This table lists the formation energies of 19 crystals of space group Cm that contain sulfur, which I calculated with r2SCAN+D3(BJ) in GPAW 26.7.0. Note on the mean atomic mass: it is derived from the formula, not from the calculations.

```
crystal	mean atomic mass (u)	formation energy (eV/atom)
Bi2Te2S	141.04	-0.25
Bi3SbTe3SeS2	127.46	-0.31
HfPt2TeS5	95.17	-0.81
TaW3Se3S5	94.14	-0.94
ZrHf2Se4S2	92.02	-1.68
Ga2In2Te2SeS	91.91	-0.54
ZrHfSe3S	89.78	-1.65
In3Se2S	89.08	-0.70
HfSn2Se4S2	88.43	-0.83
Ga4Te3S	86.72	-0.49
ZrHf2TiSe6S2	86.17	-1.58
ReWS4	83.05	-0.72
GaSb3Te2S4	81.84	-0.32
Ga6Te2Se3S	78.54	-0.60
Pt2Sn2SeS7	77.58	-0.56
BiSb3S6	76.66	-0.37
Ga4TeSe2S	74.56	-0.63
Ga8Te2Se3S3	71.63	-0.64
TiSnS4	49.14	-1.02
```

The mean atomic mass and the formation energy appear unrelated in this set of crystals.

I should point out that these calculations say nothing about whether every crystal listed can actually be made. Some are known only on paper.